**Crystals that contain nickel: volume per atom, formation energy, density and maximum atomic spin moment**

I computed volume per atom, formation energy, density and maximum atomic spin moment for 12 crystals that contain nickel with r2SCAN, using VASP 6.6.1. The results are in the table.

| crystal | structure | volume per atom (Å³) | formation energy (eV/atom) | density (g/cm³) | max. spin moment of an atom (μB) |
|---|---|---|---|---|---|
| CoNiO3 | R-3 | 8.7 | −1.23 | 6.289 | 1.2 |
| SrNiWPbO6 | F-43m | 12.4 | −2.19 | 8.463 | 1.7 |
| Mn4In5Ni | P4/mmm | 17.9 | −0.03 | 7.914 | 3.9 |
| FeNi6Sn | P4/mmm | 11.7 | −0.12 | 9.310 | 3.2 |
| SrNiO2 | Cmcm | 13.9 | −1.93 | 5.328 | 1.5 |
| Ta2NiO6 | Cmmm | 11.4 | −2.67 | 8.394 | 1.7 |
| Cd5NiO6 | P31m | 15.5 | −1.11 | 6.399 | 1.7 |
| La2TiNiO6 | Fm-3m | 11.9 | −3.19 | 6.709 | 1.6 |
| FeCo3Ni4B4 | Amm2 | 8.7 | −0.23 | 8.145 | 2.8 |
| K4MgNi3F12 | Im-3m | 12.8 | −2.88 | 3.804 | 1.8 |
| Al2Ni2CuAg5 | Pm | 15.1 | 0.14 | 8.521 | 0.5 |
| NiSnO3 | R3c | 11.0 | −1.60 | 6.808 | 1.6 |

Sorting by volume per atom gives no clear order in the formation energy. Compare FeNi6Sn and La2TiNiO6: volume per atom 11.7 Å³ and 11.9 Å³, nearly equal. Formation energy −0.12 eV/atom and −3.19 eV/atom, clearly apart.